This table covers 18 films that contain nitrogen. For each crystal it gives the ionisation energy, electron affinity and band gap. The values come from calculations with r2SCAN, run in the unnamed plane-wave code.

```
crystal	crystal structure	film	ionisation energy (eV)	electron affinity (eV)	band gap (eV)
Y3AlN4(11-20)	R-3m	8.3 Å	3.0	2.095	0.879
Sc3AlN4(010)	C2/m	4.7 Å	3.7	2.982	0.690
ScN(110)	zinc blende	8.6 Å	3.7	1.915	1.762
Sc2InN3(10-10)	P-3m1	11.2 Å	3.7	3.268	0.464
Sc4InN5(110)	I4/mmm	4.5 Å	3.8	2.363	1.459
Sc4AlN5(100)	I4/m	3.5 Å	4.0	2.183	1.801
YAlInN3(11-20)	P3m1	8.1 Å	4.0	2.813	1.230
YGaIn2N4(010)	Cm	3.6 Å	4.3	2.502	1.778
ScGaN2(10-10)	R-3m	3.6 Å	4.4	3.281	1.077
Sc3Al2N5(100)	C2/m	13.9 Å	4.6	3.296	1.329
AlInSbN(11-20)	P3m1	7.7 Å	4.8	4.613	0.195
InBPN(11-20)	P3m1	6.8 Å	5.0	4.177	0.796
GaIn5N6(10-10)	P31m	5.2 Å	5.1	4.654	0.479
InN(10-10)	wurtzite	6.1 Å	5.3	4.488	0.768
YAl4N5(100)	C2/m	17.4 Å	5.5	5.014	0.452
Si3As3N(0001)	P6_3/m	5.7 Å	5.6	4.351	1.210
Sn3N4(0001)	P6_3/m	3.5 Å	6.3	4.734	1.542
BN(110)	zinc blende	3.8 Å	6.5	5.390	1.063
```

Among these crystals, the electron affinity is largest for BN(110) (5.390 eV). It is smallest for ScN(110) (1.915 eV). In most cases, the crystal with the higher ionisation energy also has the larger electron affinity. Compare Sc4AlN5(100) with Sc3AlN4(010). The ionisation energy is higher for Sc4AlN5(100) (4.0 eV against 3.7 eV). The electron affinity is smaller for Sc4AlN5(100) (2.183 eV against 2.982 eV). This runs against the tendency. The comparison of YGaIn2N4(010) with Sc2InN3(10-10) also runs against the tendency. The ionisation energy is 4.3 eV for YGaIn2N4(010) and 3.7 eV for Sc2InN3(10-10), so it is higher for YGaIn2N4(010). The electron affinity is 2.502 eV for YGaIn2N4(010) and 3.268 eV for Sc2InN3(10-10), so it is smaller for YGaIn2N4(010).